### Reading a table of effective hole mass, mean nearest-neighbour distance and minimum direct gap for crystals of four elements

Each row of the table is one of 12 crystals of four elements, and the columns give the effective hole mass, mean nearest-neighbour distance and minimum direct gap. These values were obtained by calculation with r2SCAN in VASP. Calculations like these do not tell us whether all of these crystals can actually be made. Some of them exist only on paper.

```
crystal,structure,hole mass (mₑ),mean nearest-neighbour distance (Å),minimum direct gap (eV)
Zn2Hg3Se2S3,Cm,0.1,2.425,0.38
AlGa3Sb2As2,Pmm2,0.1,2.543,0.57
YAgTeS,Pmm2,0.6,2.670,0.89
YScGaN3,Pm,0.6,2.167,1.46
GaB2As2P,P3m1,0.2,2.077,1.58
ScGa2In3N6,C2,0.6,2.185,1.72
Mg2ZnCd3Te6,C222,0.3,2.751,1.80
Mg2AlCuSe4,I-42m,1.0,2.448,1.96
KYMgH6,P3m1,0.4,2.020,2.78
K2YAuCl6,Fm-3m,0.9,2.848,3.06
Cs2NaSbCl6,Fm-3m,2.2,2.887,3.57
CaHfAl2O6,R32,1.0,1.929,4.53
```

Of all the crystals listed, Cs2NaSbCl6 has the largest mean nearest-neighbour distance and CaHfAl2O6 the smallest mean nearest-neighbour distance, with 2.887 Å and 1.929 Å. Plotting effective hole mass against mean nearest-neighbour distance for these crystals would give no clear trend. Zn2Hg3Se2S3 and Mg2AlCuSe4 have nearly the same mean nearest-neighbour distance, 2.425 Å and 2.448 Å, but clearly different effective hole mass: 0.1 mₑ against 1.0 mₑ.